### Calculated gap between filled and empty levels, maximum shift of a host atom and outward shift of the neighbours for point defects in crystals that contain cadmium

Using Quantum ESPRESSO 7.5 and PBE, the gap between filled and empty levels, maximum shift of a host atom and outward shift of the neighbours were calculated for 7 point defects in crystals that contain cadmium, as listed in the table below.

| crystal | crystal structure | defect | gap between filled and empty levels (eV) | max. shift of a host atom (Å) | mean outward shift of neighbours (Å) |
|---|---|---|---|---|---|
| MgZnCd2Te4 | I-4 | Cd-on-Zn antisite, cell of 32 atoms | 1.11 | 0.148 | 0.146 |
| ZnCdTeSe | R3m | Cd-on-Zn antisite, cell of 28 atoms | 0.57 | 0.150 | 0.150 |
| MgZn3Cd2O6 | C222 | Cd-on-Zn antisite (site 2 of 2), cell of 24 atoms | 0.49 | 0.185 | 0.170 |
| ZnCd4TeSe4 | R3m | Se vacancy (site 4 of 4), cell of 29 atoms | 0.34 | 0.748 | -0.160 |
| CdTe | wurtzite | Te vacancy, cell of 35 atoms | 0.93 | 0.996 | -0.066 |
| Zn4CdHgTe6 | P3m1 | Zn-on-Te antisite (site 5 of 6), cell of 36 atoms | 0.19 | 1.018 | 0.002 |
| CdHgTeSe | Pmm2 | Se vacancy, cell of 31 atoms | 0.31 | 2.220 | -0.088 |

Crystals with a larger gap between filled and empty levels mostly have a smaller maximum shift of a host atom. It does not hold for the Te vacancy in CdTe and the Cd-on-Zn antisite in MgZn3Cd2O6. Here the crystal with the larger gap between filled and empty levels, the Te vacancy in CdTe (0.93 eV against 0.49 eV), is also the one whose maximum shift of a host atom is larger (0.996 Å against 0.185 Å). Looking at the gap between filled and empty levels, the Zn-on-Te antisite in Zn4CdHgTe6 is at the low end of the table with 0.19 eV and the Cd-on-Zn antisite in MgZnCd2Te4 at the high end with 1.11 eV.